## Data brief: density, mean nearest-neighbour distance and density of states near the Fermi level of crystals of two elements

This brief covers 7 crystals of two elements. Their density, mean nearest-neighbour distance and density of states near the Fermi level were calculated with PBE, run in Quantum ESPRESSO 7.5. Mean atomic masses are taken from the formulae, not from the calculations.

| crystal | structure | density (g/cm³) | mean nearest-neighbour distance (Å) | DOS within 0.2 eV of the Fermi level (states/eV per atom) | mean atomic mass (u) |
|---|---|---|---|---|---|
| Li2Zn | R3m | 2.66 | 2.797 | 0.387 | 26.42 |
| MgCd | Pmma | 5.24 | 3.076 | 0.344 | 68.36 |
| NbAl | I4_1/amd | 5.88 | 2.787 | 0.571 | 59.94 |
| TcN | Pm-3m | 8.49 | 2.017 | 0.663 | 55.50 |
| InTl | R-3m | 9.08 | 3.454 | 0.509 | 159.60 |
| CuRu2 | I4/mcm | 10.92 | 2.361 | 1.160 | 88.56 |
| NiPt | R-3m | 15.52 | 2.542 | 1.523 | 126.89 |

InTl has the largest mean nearest-neighbour distance (3.454 Å), while TcN has the smallest mean nearest-neighbour distance (2.017 Å). As a tendency, a larger mean nearest-neighbour distance goes with a lower density of states near the Fermi level. Compare NiPt with TcN: the mean nearest-neighbour distance is 2.542 Å against 2.017 Å, so larger for NiPt, while the density of states near the Fermi level of NiPt is higher, 1.523 states/eV per atom against 0.663 states/eV per atom.